The table below gives the ionisation energy, electron affinity and minimum direct gap for 10 sheets that contain molybdenum. All numbers come from r2SCAN+rVV10 calculations run in VASP 6.6.1.

| crystal | form | ionisation energy (eV) | electron affinity (eV) | minimum direct gap (eV) |
|---|---|---|---|---|
| MoO3 | 3 layers | 8.889 | 6.615 | 3.160 |
| CdMoTeO6 | 2 layers | 8.286 | 4.839 | 3.550 |
| ZnMoO4 | single layer | 7.978 | 4.630 | 3.570 |
| Hg2MoO4 | 2 layers | 7.079 | 4.771 | 2.441 |
| Mo2SeS3 | 2 layers | 5.885 | 4.519 | 1.657 |
| WMoSe4 | 2 layers | 5.306 | 3.951 | 1.512 |
| MoTe4Br | single layer | 5.304 | 4.050 | 1.331 |
| MoSe2 | 3 layers | 5.273 | 4.103 | 1.516 |
| MoTe2 | turned 180°, Te over a hollow | 5.090 | 3.941 | 1.149 |
| WMoTe4 | 3 layers | 4.982 | 3.837 | 1.145 |

The columns for ionisation energy and minimum direct gap show a trend. The minimum direct gap mostly increases as the ionisation energy increases. Comparing MoO3 and ZnMoO4 shows an exception. The ionisation energy is higher for MoO3 (8.889 eV) than for ZnMoO4 (7.978 eV). The minimum direct gap, however, is smaller for MoO3 (3.160 eV) than for ZnMoO4 (3.570 eV). The minimum direct gap ranges from 1.145 eV for WMoTe4 to 3.570 eV for ZnMoO4.